## Crystals that contain nickel: formation energy, band gap on the k-point mesh, net spin moment per atom and volume per atom

For 13 crystals that contain nickel, the table gives the formation energy, band gap on the k-point mesh, net spin moment per atom and volume per atom as obtained from PBE+U calculations carried out with VASP 6.6.1. A gap below 0.1 eV counts as zero.

```
crystal,structure,formation energy (eV/atom),gap on the k-point mesh (eV),net moment per atom (μB),volume per atom (Å³)
Gd2NiAsP,P6_3/mmc,-1.245,0.00,2.845,20.8
RbK2NiF6,I4/m,-2.630,2.37,0.300,17.7
Eu3Ni6Au2,Im-3m,-0.170,0.00,1.894,17.8
Cs2Ni2Si2O7,P-31m,-2.119,3.80,0.000,13.0
EuIn6Ni7,Ibam,-0.201,0.00,0.508,17.1
Sr2CdNi3O6,Fmmm,-1.674,1.54,0.000,14.0
Eu3Ni7B2,P-6m2,-0.172,0.00,1.773,14.7
GdNi4Pb2,I4/mcm,-0.096,0.00,1.030,17.5
RbKNiF4,P4/mmm,-2.749,5.57,0.000,16.4
GdNi9As5,P6_3/mmc,-0.398,0.00,0.000,14.4
K3Mn2NiO6,P-1,-1.741,1.06,0.583,16.2
Na7Ni5AgO10,Cm,-1.235,0.52,0.261,13.6
Ti2Ni2O7,C2/m,-2.146,1.33,0.000,12.1
```

As a rule, though not always, a crystal with a higher formation energy has a smaller band gap on the k-point mesh. An exception is found in Cs2Ni2Si2O7 and RbK2NiF6, where the crystal with the higher formation energy, Cs2Ni2Si2O7 (-2.119 eV/atom against -2.630 eV/atom), has the larger band gap on the k-point mesh, 3.80 eV against 2.37 eV. The 3 crystals that contain potassium have a mean band gap on the k-point mesh of 3.00 eV, compared with 0.72 eV for the rest.